# Films with (0001) faces compared by surface energy and mean nearest-neighbour distance

Using SIESTA 5.4.2 with PBEsol, we calculated the surface energy and mean nearest-neighbour distance of 12 films with (0001) faces. Here are the numbers.

```
crystal,crystal structure,film,surface energy (J/m²),mean nearest-neighbour distance (Å)
Sb(0001),R-3m,7.4 Å,0.3,2.943
LaCl3(0001),P6_3/m,8.8 Å,0.5,2.796
Cd(0001),hcp,11.3 Å,0.5,2.962
Li2AgP(0001),P6_3/mmc,15.3 Å,0.5,2.510
LiAg2(0001),P-3m1,20.6 Å,0.9,2.718
WSn2(0001),P6_222,12.5 Å,1.1,2.785
In2O3(0001),R-3c,7.4 Å,1.2,2.087
Au(0001),P6_3/mmc,7.2 Å,1.3,2.892
GeO2(0001),P3_121,5.7 Å,1.7,1.725
Cu(0001),P6_3/mmc,18.7 Å,2.0,2.508
AlCoW(0001),P3_112,6.4 Å,2.2,2.457
Si3N4(0001),P6_3/m,5.9 Å,2.9,1.676
```

There is a tendency for a higher surface energy to come with a smaller mean nearest-neighbour distance, with some exceptions. For Au(0001) against Li2AgP(0001) it works the other way: the higher surface energy belongs to Au(0001) (1.3 J/m² against 0.5 J/m²), but the mean nearest-neighbour distance of Au(0001) is larger (2.892 Å against 2.510 Å). The largest mean nearest-neighbour distance in the table belongs to Cd(0001) (2.962 Å), and the smallest to Si3N4(0001) (1.676 Å).